# Calculated Debye temperature and elastic constant C33 for crystals of space group P-6

Below are Debye temperature and elastic constant C33 of 13 crystals of space group P-6. They come from SevenNet-l3i5 calculations run in SevenNet. The formula of each crystal fixes its mean atomic mass. The calculations play no part in it.

```json
[
  {"crystal": "Al3P3N8", "elastic Debye temperature (K)": 796.8, "C33 (GPa)": 451.4, "mean atomic mass (u)": 20.4},
  {"crystal": "ZrTiO2", "elastic Debye temperature (K)": 543.5, "C33 (GPa)": 381.1, "mean atomic mass (u)": 42.8},
  {"crystal": "Na3Ga2In3N6", "elastic Debye temperature (K)": 335.1, "C33 (GPa)": 126.8, "mean atomic mass (u)": 45.5},
  {"crystal": "Ge3Sn3N8", "elastic Debye temperature (K)": 415.3, "C33 (GPa)": 256.1, "mean atomic mass (u)": 49.0},
  {"crystal": "Ta3Al3N8", "elastic Debye temperature (K)": 328.1, "C33 (GPa)": 244.5, "mean atomic mass (u)": 52.6},
  {"crystal": "Ti3Co3SiGe2", "elastic Debye temperature (K)": 406.4, "C33 (GPa)": 231.3, "mean atomic mass (u)": 54.9},
  {"crystal": "Zr3Co3Si2Ge", "elastic Debye temperature (K)": 387.6, "C33 (GPa)": 242.4, "mean atomic mass (u)": 64.4},
  {"crystal": "HfCrN2", "elastic Debye temperature (K)": 328.4, "C33 (GPa)": 423.9, "mean atomic mass (u)": 64.6},
  {"crystal": "Zr3Co3SiGe2", "elastic Debye temperature (K)": 372.6, "C33 (GPa)": 231.2, "mean atomic mass (u)": 69.3},
  {"crystal": "ZrTaN2", "elastic Debye temperature (K)": 464.6, "C33 (GPa)": 525.4, "mean atomic mass (u)": 75.0},
  {"crystal": "Hf3Co3Si2Ge", "elastic Debye temperature (K)": 324.1, "C33 (GPa)": 251.1, "mean atomic mass (u)": 93.5},
  {"crystal": "Hf3Co3SiGe2", "elastic Debye temperature (K)": 311.2, "C33 (GPa)": 232.6, "mean atomic mass (u)": 98.4},
  {"crystal": "Ta3Co3SiGe2", "elastic Debye temperature (K)": 296.3, "C33 (GPa)": 235.4, "mean atomic mass (u)": 99.2}
]
```

- The highest Debye temperature belongs to Al3P3N8. The lowest belongs to Ta3Co3SiGe2.
- Crystals with a higher mean atomic mass mostly have a lower Debye temperature.
- One exception involves ZrTaN2 and Na3Ga2In3N6. Of the two, ZrTaN2 has the higher mean atomic mass, 75.0 u to 45.5 u. Its Debye temperature, at 464.6 K, is higher than the 335.1 K of Na3Ga2In3N6.
- In the series Ti3Co3SiGe2 406.4 K, Zr3Co3SiGe2 372.6 K, Hf3Co3SiGe2 311.2 K, one element moves down a group. The Debye temperature falls at each step.